Calculated maximum shift of a host atom and outward shift of the neighbours of point defects in crystals that contain silicon

For this exercise we took 10 point defects in crystals that contain silicon and calculated their maximum shift of a host atom and outward shift of the neighbours with Tersoff, using LAMMPS. The results are in the table.

```
crystal  crystal structure                                                                                          defect  max. shift of a host atom (Å)  mean outward shift of neighbours (Å)
SiGe15                P3m1                                                     Ge vacancy (site 2 of 15), cell of 47 atoms                          2.579                                 -0.63
Si7Ge                 Amm2                                                      Si vacancy (site 3 of 5), cell of 31 atoms                          2.505                                 -0.62
SiO2                P6_322                                                       O vacancy (site 1 of 2), cell of 35 atoms                          0.884                                 -0.30
Si3Ge7                Imm2                                            Si vacancy (next to 2 Ge and 2 Si), cell of 29 atoms                          0.581                                 -0.19
SiGe7                 Pmm2               Ge vacancy (site 1 of 5), +3% biaxial strain in the (100) plane, cell of 31 atoms                          0.322                                  0.22
Si7Ge5                  Cm                                                      Si vacancy (site 4 of 7), cell of 23 atoms                          0.219                                  0.14
SiC                 P6_3mc                                                C-on-Si antisite (site 2 of 2), cell of 32 atoms                          0.209                                 -0.19
Si3Ge5                  Cm                                              Si-on-Ge antisite (site 4 of 10), cell of 32 atoms                          0.038                                 -0.03
Si3Ge                 Amm2  Ge-on-Si antisite (next to 4 Si), +0.75% biaxial strain in the (11-20) plane, cell of 32 atoms                          0.037                                  0.03
SiGe                 P-3m1                                                             Si-on-Ge antisite, cell of 36 atoms                          0.035                                 -0.03
```

The outward shift of the neighbours was largest for the Ge vacancy in SiGe7 at 0.22 Å and smallest for the Ge vacancy in SiGe15 at -0.63 Å. The maximum shift of a host atom and the outward shift of the neighbours tended to move in opposite directions. Crystals whose maximum shift of a host atom was larger mostly had an outward shift of the neighbours that was smaller. Not all crystals followed this. Compared with the Si-on-Ge antisite in SiGe, the Ge vacancy in SiGe7 had a larger maximum shift of a host atom, 0.322 Å against 0.035 Å, and still a larger outward shift of the neighbours, 0.22 Å against -0.03 Å.